### Computed density and volume per atom for crystals that contain silver

Using r2SCAN in VASP, we calculated the density and volume per atom of 12 crystals that contain silver, and the results are listed below. The mean atomic mass is not a calculated result. It follows directly from the formula.

```json
[
  {"crystal": "Ta7Ag", "structure": "Im-3m", "density (g/cm³)": 16.0, "mean atomic mass (u)": 172, "volume per atom (Å³)": 17.829},
  {"crystal": "Ta2Ag", "structure": "Fmmm", "density (g/cm³)": 14.7, "mean atomic mass (u)": 157, "volume per atom (Å³)": 17.704},
  {"crystal": "In4CuAg", "structure": "I422", "density (g/cm³)": 8.3, "mean atomic mass (u)": 105, "volume per atom (Å³)": 21.015},
  {"crystal": "Li2AgBi", "structure": "Heusler", "density (g/cm³)": 7.3, "mean atomic mass (u)": 83, "volume per atom (Å³)": 18.755},
  {"crystal": "AgReO4", "structure": "I4_1/a", "density (g/cm³)": 7.2, "mean atomic mass (u)": 60, "volume per atom (Å³)": 13.857},
  {"crystal": "Ag2S", "structure": "antifluorite", "density (g/cm³)": 6.9, "mean atomic mass (u)": 83, "volume per atom (Å³)": 19.750},
  {"crystal": "Ag3SbO4", "structure": "P-43n", "density (g/cm³)": 6.9, "mean atomic mass (u)": 64, "volume per atom (Å³)": 15.405},
  {"crystal": "LiMg2Ag3", "structure": "P-3m1", "density (g/cm³)": 6.1, "mean atomic mass (u)": 63, "volume per atom (Å³)": 17.262},
  {"crystal": "LaMg2Ag", "structure": "Heusler", "density (g/cm³)": 5.2, "mean atomic mass (u)": 74, "volume per atom (Å³)": 23.649},
  {"crystal": "SrAgHS", "structure": "P4/nmm", "density (g/cm³)": 5.1, "mean atomic mass (u)": 57, "volume per atom (Å³)": 18.617},
  {"crystal": "SrAgSCl", "structure": "P4/nmm", "density (g/cm³)": 4.7, "mean atomic mass (u)": 66, "volume per atom (Å³)": 23.069},
  {"crystal": "AlAgS2", "structure": "R-3m", "density (g/cm³)": 4.2, "mean atomic mass (u)": 50, "volume per atom (Å³)": 19.581}
]
```

On the whole, density and mean atomic mass go together here: where the density is higher, the mean atomic mass is usually higher too. Exceptions exist. For AgReO4, the density is 7.2 g/cm³ and the mean atomic mass 60 u, for LaMg2Ag they are 5.2 g/cm³ and 74 u, so the density of AgReO4 is higher while its mean atomic mass is lower. Although the atoms of LaMg2Ag are heavier than those of AgReO4, LaMg2Ag is less dense. This comes down to volume alone: 23.649 Å³ per atom against 13.857 Å³. Density is mean atomic mass divided by volume per atom, and here the volume difference wins. The table spans density values from 4.2 g/cm³ for AlAgS2 up to 16.0 g/cm³ for Ta7Ag. The 4 crystals that contain sulfur have a mean density of 5.2 g/cm³. The rest average 9.0 g/cm³.